# Table of mean nearest-neighbour distance and degree of spin polarisation near the Fermi level for crystals of four elements

Below you find the mean nearest-neighbour distance and degree of spin polarisation near the Fermi level of 8 crystals of four elements. None of these values were measured. They were calculated with PBEsol in the unnamed plane-wave code.

```
crystal      structure  mean nearest-neighbour distance (Å)  degree of spin polarisation (%)
FeNi3Ir3Ge        P4mm                               2.5267                              1.2
HfTi2Cr2N5         R3m                               2.0899                              9.8
Ti2NbCr2N5         R3m                               2.0684                             12.2
Cd2Co3Ni3N2       P4mm                               2.0462                             26.1
LuFeBC            P4mm                               1.8748                             52.5
VSn2SbO6          Pmm2                               1.9758                             72.0
Sc2AlFeO6        Fm-3m                               1.9542                             95.3
GaFe2BiO6           R3                               1.9622                             99.6
```

A pattern appears when we sort by mean nearest-neighbour distance. As the mean nearest-neighbour distance becomes larger, the degree of spin polarisation near the Fermi level mostly becomes lower. Some crystals may break the pattern. Not every crystal follows this trend. Compare GaFe2BiO6 with LuFeBC. GaFe2BiO6 has the larger mean nearest-neighbour distance of the two, 1.9622 Å against 1.8748 Å. Yet its degree of spin polarisation near the Fermi level is higher, 99.6 % against 52.5 %. The mean nearest-neighbour distance is largest for FeNi3Ir3Ge. Its value is 2.5267 Å. The mean nearest-neighbour distance is smallest for LuFeBC. Its value is 1.8748 Å.